## Computed density and lattice parameter a for a set of crystals of space group P-62m that contain hafnium

We collect here the density and lattice parameter a of 6 crystals of space group P-62m that contain hafnium. Each value was computed with PET-MAD-S 1.6 using UPET 0.3.1.

| crystal | density (g/cm³) | a (Å) |
|---|---|---|
| HfRuP | 11.50 | 6.40 |
| ScHf5 | 11.42 | 5.57 |
| HfFeGe | 11.38 | 6.46 |
| HfGaNi | 11.19 | 6.84 |
| HfRhSi | 11.03 | 6.46 |
| Hf5SnC6 | 10.01 | 6.66 |

In most cases, a higher density goes with a smaller lattice parameter a. One exception concerns HfRuP and ScHf5. Of the two, HfRuP has the higher density, at 11.50 g/cm³ compared with 11.42 g/cm³. Its lattice parameter a of 6.40 Å is nevertheless larger than the 5.57 Å found for ScHf5. The density ranges from 10.01 g/cm³ for Hf5SnC6 to 11.50 g/cm³ for HfRuP.